**Transverse speeds of sound of crystals that contain carbon**

Below are transverse speeds of sound of 18 crystals that contain carbon. None of the values is measured. They were computed in UPET with PET-OMAD-S. The mean atomic mass is not a calculated result. It follows from the formula.

| crystal | mean atomic mass (u) | transverse speed of sound (km/s) |
|---|---|---|
| Si7SnC8 (Pm) | 25.7 | 6.27 |
| Li4Al3GaC4 (P-43m) | 18.9 | 6.25 |
| Ti4C3N (Pm-3m) | 30.2 | 5.70 |
| Si7PbC8 (R3m) | 31.2 | 5.53 |
| Si7C3 (Imm2) | 23.3 | 5.47 |
| Ti3NbC4 (Pm-3m) | 35.6 | 5.31 |
| Hf2Ti2C3N (R3m) | 62.8 | 4.28 |
| Ti4Ta3VC8 (C2/m) | 55.1 | 4.28 |
| Nb3V2CN4 (Immm) | 44.9 | 4.23 |
| Zr2TaC3 (I4/mmm) | 66.6 | 4.16 |
| HfTaNbC3 (Imm2) | 81.4 | 3.63 |
| Hf2TaC3 (I4/mmm) | 95.7 | 3.57 |
| TiWC (I-4m2) | 81.2 | 2.89 |
| Zr2Nb4C3 (P-3m1) | 65.6 | 2.76 |
| Nb2MoCN2 (P3m1) | 53.6 | 2.73 |
| HfSiC2 (R3m) | 57.6 | 2.73 |
| Cd2AgCCl (Imma) | 76.0 | 1.95 |
| CsKPtC2 (P2/m) | 78.2 | 1.79 |

The highest transverse speed of sound belongs to Si7SnC8, at 6.27 km/s. The lowest belongs to CsKPtC2, at 1.79 km/s. The transverse speed of sound and the mean atomic mass tend to move in opposite directions. Crystals with a higher transverse speed of sound mostly have a lower mean atomic mass. Not every pair fits. For Zr2TaC3, the transverse speed of sound is 4.16 km/s, higher than the 2.73 km/s of Nb2MoCN2. Its mean atomic mass of 66.6 u is higher than the 53.6 u of Nb2MoCN2.